## Computed Fermi velocity and density of states near the Fermi level of crystals that contain nitrogen

For 6 crystals that contain nitrogen, the Fermi velocity and density of states near the Fermi level were calculated with vdW-DF-C09 in SIESTA and collected in the table below. The structures used here had first been relaxed with PBEsol. Mean atomic masses were taken from the formulas, not from the calculations.

```
crystal  structure  mean atomic mass (u)  mean Fermi velocity (×10⁵ m/s)  DOS within 0.2 eV of the Fermi level (states/eV per atom)
TaN      NiAs type                  97.5                            4.92                                                       0.26
HfMoN2       P-6m2                  75.6                            2.85                                                       0.61
ZrHfN2      P4/mmm                  74.4                           10.71                                                       0.29
NbAlCN        P3m1                  36.5                            2.34                                                       0.63
TiN      rock salt                  30.9                            7.42                                                       0.40
AlPN2        P-4m2                  21.5                            8.20                                                       0.24
```

At the two ends of the range of Fermi velocity stood ZrHfN2 with 10.71 ×10⁵ m/s and NbAlCN with 2.34 ×10⁵ m/s. In most pairs of crystals, the one with the higher Fermi velocity had the lower density of states near the Fermi level. Not every pair followed it. ZrHfN2 had a higher Fermi velocity than TaN (10.71 ×10⁵ m/s against 4.92 ×10⁵ m/s), but a density of states near the Fermi level of 0.29 states/eV per atom, which was higher than the 0.26 states/eV per atom of TaN.